Calculations with AM05 in Elk 10.4.9 gave the band gaps of 10 crystals that contain oxygen, which are listed here. The calculations used structures previously relaxed with PBEsol. The mean atomic mass is derived from the formula of each crystal and is not a calculated quantity. The band gaps from AM05 are, as a rule, underestimates of the measured values.

```json
[
  {"crystal": "PdO (P4_2/mmc)", "band gap (eV)": 0.000, "mean atomic mass (u)": 61.21},
  {"crystal": "La2CuO4 (I4/mmm)", "band gap (eV)": 0.000, "mean atomic mass (u)": 57.91},
  {"crystal": "YTaO4 (P-4m2)", "band gap (eV)": 2.364, "mean atomic mass (u)": 55.64},
  {"crystal": "TiO2 (Fd-3m)", "band gap (eV)": 3.296, "mean atomic mass (u)": 26.62},
  {"crystal": "Li2O (antifluorite)", "band gap (eV)": 4.957, "mean atomic mass (u)": 9.96},
  {"crystal": "Cu2O (Pn-3m)", "band gap (eV)": 0.579, "mean atomic mass (u)": 47.70},
  {"crystal": "Sr2TiPbO6 (Fm-3m)", "band gap (eV)": 1.935, "mean atomic mass (u)": 52.63},
  {"crystal": "TiO2 (fluorite)", "band gap (eV)": 1.078, "mean atomic mass (u)": 26.62},
  {"crystal": "NaScO2 (R-3m)", "band gap (eV)": 4.035, "mean atomic mass (u)": 24.99},
  {"crystal": "TaAlO4 (P-4m2)", "band gap (eV)": 3.048, "mean atomic mass (u)": 45.32}
]
```

In most cases, a larger band gap goes with a lower mean atomic mass. The tendency does not hold for YTaO4 and Cu2O. The band gap of YTaO4 is larger, 2.364 eV against 0.579 eV, but its mean atomic mass, 55.64 u, is higher than that of Cu2O, 47.70 u.